**Crystals that contain platinum: density of states near the Fermi level and Fermi velocity**

The table below covers 12 crystals that contain platinum. The density of states near the Fermi level and Fermi velocity in it were calculated with RPBE, using SIESTA. One thing to keep in mind: the structures were relaxed beforehand with a different method, PBEsol. Keep in mind that the mean atomic mass comes from the formula, not from the calculations.

```
crystal             DOS within 0.2 eV of the Fermi level (states/eV per atom)  mean Fermi velocity (×10⁵ m/s)  mean atomic mass (u)
CoNiPt2 (P2/m)                                                          1.209                           3.020                   127
Co2PtRh (R-3m)                                                          1.187                           3.402                   104
FeNiPt2 (Pmmm)                                                          0.990                           3.261                   126
CdPt3 (Cu3Au type)                                                      0.959                           4.069                   174
Cu2PtRh (C2/m)                                                          0.948                           3.852                   106
AlPt3 (Cu3Au type)                                                      0.671                           3.880                   153
NiCu2Pt (C2/m)                                                          0.605                           4.589                    95
MnAlFePt (F-43m)                                                        0.589                           1.557                    83
PtIrWMo (Pmm2)                                                          0.511                           5.273                   167
AlCuPt (P3m1)                                                           0.440                           7.083                    95
Au3Pt (C2/m)                                                            0.386                           7.835                   196
Cu2AgPt (C2/m)                                                          0.352                           7.378                   108
```

The Fermi velocity spans from 1.557 ×10⁵ m/s for MnAlFePt up to 7.835 ×10⁵ m/s for Au3Pt. A crystal with a higher density of states near the Fermi level here usually has a lower Fermi velocity, though it isn't a strict rule. Not every crystal fits, though. CdPt3 has a density of states near the Fermi level of 0.959 states/eV per atom against 0.589 states/eV per atom for MnAlFePt, but its Fermi velocity, at 4.069 ×10⁵ m/s, is higher than the 1.557 ×10⁵ m/s of MnAlFePt. Take the 4 crystals that contain copper. Their mean Fermi velocity is 5.726 ×10⁵ m/s. For the remaining crystals it's 4.037 ×10⁵ m/s.